Below you'll find 9 crystals that contain bismuth with their effective electron mass and volume per atom. These are calculated values. The method was r2SCAN, run in VASP. The mean atomic mass column comes straight from the formula, not from any calculation.

| crystal | mean atomic mass (u) | electron mass (mₑ) | volume per atom (Å³) |
|---|---|---|---|
| Cs3Bi (Fm-3m) | 152 | 0.157 | 51.519 |
| K3Na3Bi2 (P-6m2) | 76 | 0.064 | 38.170 |
| Li12Bi3Sb (Pm-3m) | 52 | 0.344 | 18.303 |
| Ca2Mg4Bi3P (P3m1) | 84 | 0.468 | 27.796 |
| BiPSe4 (Cmcm) | 93 | 0.719 | 31.076 |
| Bi2O3 (R-3c) | 93 | 0.706 | 16.155 |
| Ca3BiCl3 (Pm-3m) | 62 | 0.467 | 30.920 |
| Rb2KBi (F-43m) | 105 | 0.103 | 43.323 |
| CuBiNF (P3m1) | 76 | 0.752 | 16.909 |

The effective electron mass of CuBiNF is the largest here, 0.752 mₑ. The effective electron mass of K3Na3Bi2 is the smallest, 0.064 mₑ. Effective electron mass and volume per atom mostly move in opposite directions. Where the effective electron mass is larger, the volume per atom is usually smaller. Against this, BiPSe4 has a larger effective electron mass than Li12Bi3Sb (0.719 mₑ against 0.344 mₑ). Its volume per atom, 31.076 Å³, is larger than that of Li12Bi3Sb, 18.303 Å³. The effective electron mass hardly differs between BiPSe4 and Bi2O3 (0.719 mₑ and 0.706 mₑ). The volume per atom does: 31.076 Å³ for BiPSe4, 16.155 Å³ for Bi2O3.